Below are 9 crystals that contain manganese, each with its minimum optical phonon frequency, longitudinal speed of sound and Poisson's ratio as calculated with SevenNet-0 in SevenNet.

```
crystal,structure,min. optical phonon at Γ (cm⁻¹),longitudinal speed of sound (km/s),Poisson's ratio
MnAl3,Cu3Au type,139,5.23,0.404
Mn2CdO4,I4_1/a,110,5.70,0.383
MnFe2Ni9,P-3m1,108,5.46,0.354
ZrTiMn2O6,R3,107,6.30,0.355
Mn2FeIr,Heusler,96,4.69,0.399
MnCr4FeS8,F-43m,92,4.45,0.271
NbMnFe4,P6_3mc,81,5.12,0.330
MnInAsSe,R3m,48,3.77,0.350
MnSn3Te4,Pm-3m,-82,2.79,0.277
```

The minimum optical phonon frequency ranges from -82 cm⁻¹ for MnSn3Te4 up to 139 cm⁻¹ for MnAl3. Crystals with a higher longitudinal speed of sound mostly have a higher minimum optical phonon frequency too. MnAl3 and ZrTiMn2O6 are one counterexample. The longitudinal speed of sound of ZrTiMn2O6 (6.30 km/s) is higher than that of MnAl3 (5.23 km/s), but the minimum optical phonon frequency of ZrTiMn2O6 (107 cm⁻¹) is lower than that of MnAl3 (139 cm⁻¹).

A word on the phonon table. Negative values mark imaginary frequencies, and a structure with an imaginary frequency is not stable in this form.